For 11 crystals that contain zirconium, we calculated the maximum zone-centre phonon frequency without LO shift and formation energy with MACE-MPA-0, using MACE 0.3.16, and the results are collected in the table below. The mean atomic mass in the table is not a calculated result, but follows directly from the chemical formula.

| crystal | structure | mean atomic mass (u) | max. phonon at Γ, no LO shift (cm⁻¹) | formation energy (eV/atom) |
|---|---|---|---|---|
| Mg2ZrO4 | spinel | 29.1 | 689.0 | -3.06 |
| ZrTi5N6 | C2/m | 34.6 | 593.0 | -1.74 |
| ZrZnO3 | I4/mcm | 40.9 | 886.6 | -2.31 |
| Sr3ZrSn2O9 | Pmm2 | 49.0 | 734.4 | -2.68 |
| ZrMoC2 | P4/mmm | 52.8 | 570.0 | -0.30 |
| SrZr2PbO6 | I4mm | 57.3 | 779.8 | -2.97 |
| BaZr2PbO6 | I-42m | 62.3 | 742.7 | -2.98 |
| BaZr2PbO6 | P4mm | 62.3 | 723.5 | -2.96 |
| Zr2V3Ni | R-3m | 65.7 | 190.2 | -0.10 |
| Sr2ZrTiSe6 | P4/mmm | 78.8 | 226.5 | -1.36 |
| Zr3TiSe8 | P-43m | 79.4 | 237.7 | -1.03 |

Among these crystals, ZrZnO3 has the highest maximum zone-centre phonon frequency without LO shift at 886.6 cm⁻¹, while Zr2V3Ni has the lowest at 190.2 cm⁻¹. There is a broad tendency for the formation energy to be lower in crystals whose maximum zone-centre phonon frequency without LO shift is higher. Compare ZrZnO3 with Mg2ZrO4. The maximum zone-centre phonon frequency without LO shift is higher for ZrZnO3 (886.6 cm⁻¹ against 689.0 cm⁻¹), but the formation energy of ZrZnO3 is higher (-2.31 eV/atom against -3.06 eV/atom).